Using VASP with r2SCAN, we obtained the effective electron mass and volume per atom of 14 crystals of four elements, listed in the table below. No calculation was needed for the mean atomic mass, which follows from the formula.

\begin{tabular}{lrrr}
\hline
crystal & electron mass (mₑ) & volume per atom (Å³) & mean atomic mass (u) \\
\hline
Rb8SiGeO8 (P1) & 0.4 & 20.6 & 50.7 \\
AlGaCu2Te4 (Pc) & 0.1 & 27.4 & 91.8 \\
KNaH4N2 (Pm) & 0.5 & 12.1 & 11.8 \\
AlB3P2N2 (Imm2) & 0.6 & 13.8 & 18.7 \\
K4MgNi3F12 (Im-3m) & 1.8 & 12.8 & 29.2 \\
ScTaSn2O6 (Fm-3m) & 0.3 & 13.4 & 55.9 \\
Al4CdAs4Te (R3m) & 0.3 & 24.9 & 64.8 \\
ZrTiGe2O8 (P2) & 1.8 & 11.6 & 34.4 \\
Rb3KSn2I12 (P1) & 0.6 & 44.1 & 114.2 \\
NaCdBO3 (C2/c) & 0.4 & 11.8 & 32.4 \\
GaInCu2S4 (I-42m) & 0.1 & 19.8 & 55.0 \\
Sc2AlGa2N5 (R3m) & 0.5 & 10.0 & 32.6 \\
Al4SbAsP2 (Pm) & 0.3 & 23.2 & 45.8 \\
Cd5TeSe2S2 (I-4m2) & 0.1 & 28.6 & 91.2 \\
\hline
\end{tabular}

The table shows a tendency for the volume per atom to rise along with the mean atomic mass. ZrTiGe2O8 and AlB3P2N2 go against this tendency. ZrTiGe2O8 has the higher mean atomic mass (34.4 u against 18.7 u), yet its volume per atom, 11.6 Å³, is smaller than that of AlB3P2N2, 13.8 Å³. No crystal in the table exceeds the volume per atom of Rb3KSn2I12, and none falls below that of Sc2AlGa2N5. Crystals that contain nitrogen (3 in the table) reach a mean volume per atom of 12.0 Å³, compared with 21.7 Å³ for the rest.